# Minimum optical phonon frequency, volume per atom and density of crystals of space group R3m that contain phosphorus

Each row is one of 9 crystals of space group R3m that contain phosphorus, with its calculated minimum optical phonon frequency, volume per atom and density. The method was PBE+D3, and the program was CP2K 2026.2.

| crystal | min. optical phonon at Γ (cm⁻¹) | volume per atom (Å³) | density (g/cm³) |
|---|---|---|---|
| Al2PN | 154.7 | 15.0 | 2.730 |
| GaBP2 | 142.4 | 15.9 | 3.730 |
| Al2AsP | 89.9 | 21.9 | 3.034 |
| InBP2 | 85.6 | 18.3 | 4.257 |
| Ga2AsP | 76.3 | 22.0 | 4.630 |
| Al2SbP | 72.3 | 24.8 | 3.458 |
| In2AsP | 44.8 | 27.6 | 5.039 |
| In2SbP | 38.8 | 30.9 | 5.132 |
| Ga3In2As4P | 37.7 | 25.1 | 5.096 |

Where the density is higher, the minimum optical phonon frequency is mostly lower. InBP2 and Al2SbP go against this. InBP2 has the higher density (4.257 g/cm³ against 3.458 g/cm³) but the higher minimum optical phonon frequency (85.6 cm⁻¹ against 72.3 cm⁻¹). No crystal in the table exceeds In2SbP in density, at 5.132 g/cm³. None falls below Al2PN, at 2.730 g/cm³.